The table lists lattice parameter a and band gap for 10 crystals of space group P4/mmm that contain sulfur, all calculated with r2SCAN+rVV10 in VASP.

```
crystal  a (Å)  band gap (eV)
Mg2SO     3.40           3.98
Sr2SO     4.01           2.56
Pb2SeS    4.27           0.44
Sn2SeS    4.16           0.00
YPbPS     4.09           0.00
Ca2SO     3.76           2.72
Cd2SO     3.64           0.55
Ba2SO     4.27           1.92
Mg2SeS    3.76           2.80
SrMgS2    4.03           2.25
```

The band gap and the lattice parameter a tend to move in opposite directions: a crystal whose band gap is larger usually has a smaller lattice parameter a. Compare Sr2SO with Cd2SO: Sr2SO has the larger band gap, 2.56 eV against 0.55 eV, and still its lattice parameter a (4.01 Å) is larger than that of Cd2SO (3.64 Å). In the series Mg2SO 3.40 Å, Ca2SO 3.76 Å, Sr2SO 4.01 Å, Ba2SO 4.27 Å, one element is replaced by the next one down its group each time, and the lattice parameter a increases at each step. On average, the lattice parameter a is 3.73 Å for the 3 crystals that contain magnesium and 4.03 Å for the others.